The table below lists the distance to the site's neighbours and substitution energy of 11 boron-doped crystals, as calculated with PBE in GPAW.

| crystal | crystal structure | defect | mean distance to neighbours (Å) | substitution energy (eV) |
|---|---|---|---|---|
| Si2GeC | P3m1 | B-doped, cell of 36 atoms | 2.083 | -1.51 |
| Si5Ge6Sn | Pm | B-doped, cell of 24 atoms | 2.178 | 0.95 |
| Si | C2/m | B-doped, cell of 32 atoms | 2.100 | 1.12 |
| Si2Ge | Cm | B-doped, cell of 24 atoms | 2.106 | 0.68 |
| TaSiC2 | P6_3mc | B-doped, cell of 32 atoms | 1.791 | 1.68 |
| GaAs | zinc blende | B-doped, cell of 32 atoms | 2.171 | 1.52 |
| Si3Ge5 | P3m1 | B-doped, cell of 32 atoms | 2.179 | 0.96 |
| SiC7 | P-42m | B-doped, +0.8% biaxial strain in the (001) plane, cell of 32 atoms | 1.715 | 0.35 |
| Si8Ge3Sn | P3m1 | B-doped, cell of 36 atoms | 2.111 | 0.70 |
| Si5Sn3 | P3m1 | B-doped, cell of 32 atoms | 2.253 | 0.54 |
| SiC | zinc blende | B-doped, cell of 54 atoms | 1.765 | 2.40 |

B-doped SiC shows the highest substitution energy in the table (2.40 eV), while the lowest belongs to B-doped Si2GeC (-1.51 eV). Sorting the crystals by substitution energy gives no recognizable order in the distance to the site's neighbours. Separating the 5 crystals that contain germanium from the others gives mean substitution energies of 0.36 eV and 1.27 eV, respectively. The energies listed are for neutral defects, where atoms are exchanged with the pure elements.